This page collects the net spin moment per atom and band gap of 6 crystals of two elements, as calculated with HSEsol in the unnamed code. The geometries used here come from an earlier relaxation with PBEsol. The mean atomic mass depends only on the formula, so it is not an outcome of the calculations.

```
crystal,mean atomic mass (u),net moment per atom (μB),band gap (eV)
Gd2O3 (Ia-3),72.5,2.8,4.93
Gd2O3 (P-4m2),72.5,2.8,2.59
Fe3O4 (Fd-3m),33.1,1.3,0.00
VO2 (rutile),27.6,0.3,0.00
Co3O4 (Fd-3m),34.4,0.0,2.99
Rh3O4 (Fd-3m),53.2,0.0,1.86
```

A larger band gap tends to go with a higher mean atomic mass, although not in every case. This does not hold for Co3O4 and Gd2O3 (P-4m2). The band gap of Co3O4 is larger (2.99 eV against 2.59 eV), but its mean atomic mass of 34.4 u is lower than the 72.5 u of Gd2O3 (P-4m2).